### Results for crystals of three elements: transverse speed of sound, elastic constant C44 and maximum zone-centre phonon frequency without LO shift

Here are 11 crystals of three elements with their transverse speed of sound, elastic constant C44 and maximum zone-centre phonon frequency without LO shift, calculated with PBE using VASP.

```
crystal                transverse speed of sound (km/s)  C44 (GPa)  max. phonon at Γ, no LO shift (cm⁻¹)
Cs2BrCl (P4/mmm)                                  1.315        4.5                                   112
K2HfCl6 (Fm-3m)                                   1.404        6.8                                   327
Sr2AsH (P4/mmm)                                   2.530       14.7                                   769
LiMgBi (half-Heusler)                             1.627       21.9                                   354
SrCa2F6 (I4/mmm)                                  3.159       27.4                                   391
Sn3TeSe2 (P-3m1)                                  2.157       42.8                                   146
ZrSnTe (P4/nmm)                                   2.656       52.0                                   205
Zr5SiN8 (F-43m)                                   3.791       70.5                                   784
Ru4Si3Ge (R3)                                     3.337       86.8                                   424
TiSi4C5 (I-4m2)                                   5.727       91.9                                   866
Al5Ni3Cu2 (P4/mmm)                                3.407      111.2                                   346
```

The highest maximum zone-centre phonon frequency without LO shift belongs to TiSi4C5 (866 cm⁻¹), while Cs2BrCl has the lowest (112 cm⁻¹). On the whole, the maximum zone-centre phonon frequency without LO shift rises with the transverse speed of sound in this table.

Al5Ni3Cu2 and Sr2AsH go the other way. The transverse speed of sound is 3.407 km/s for Al5Ni3Cu2 and 2.530 km/s for Sr2AsH, so higher for Al5Ni3Cu2, but the maximum zone-centre phonon frequency without LO shift of Al5Ni3Cu2 is lower, 346 cm⁻¹ against 769 cm⁻¹. Another case is ZrSnTe, which has a higher transverse speed of sound than LiMgBi (2.656 km/s vs. 1.627 km/s) and still ends up with a lower maximum zone-centre phonon frequency without LO shift: 205 cm⁻¹, compared with 354 cm⁻¹ for LiMgBi. The 3 crystals that contain silicon have a mean maximum zone-centre phonon frequency without LO shift of 691 cm⁻¹, and the others one of 331 cm⁻¹.